## Crystals of the CsCl type, with lattice parameters a

Given below are lattice parameters a of 6 crystals of the CsCl type, as calculated with PBE+D4 using the unnamed plane-wave code. Mean atomic masses are taken from the formulas, not from the calculations.

```json
[
  {"crystal": "AlNi", "mean atomic mass (u)": 42.84, "a (Å)": 2.86},
  {"crystal": "TiRu", "mean atomic mass (u)": 74.47, "a (Å)": 3.06},
  {"crystal": "TlCl", "mean atomic mass (u)": 119.91, "a (Å)": 3.95},
  {"crystal": "PbTe", "mean atomic mass (u)": 167.40, "a (Å)": 4.01},
  {"crystal": "TlBr", "mean atomic mass (u)": 142.14, "a (Å)": 4.13},
  {"crystal": "TlI", "mean atomic mass (u)": 165.64, "a (Å)": 4.25}
]
```

Where the mean atomic mass is higher, the lattice parameter a is usually larger as well. Against this trend, the lattice parameter a of PbTe (4.01 Å) is smaller than that of TlBr (4.13 Å), even though the mean atomic mass of PbTe (167.40 u) is higher than that of TlBr (142.14 u). The 3 crystals that contain thallium have a mean lattice parameter a of 4.11 Å, the others a mean of 3.31 Å.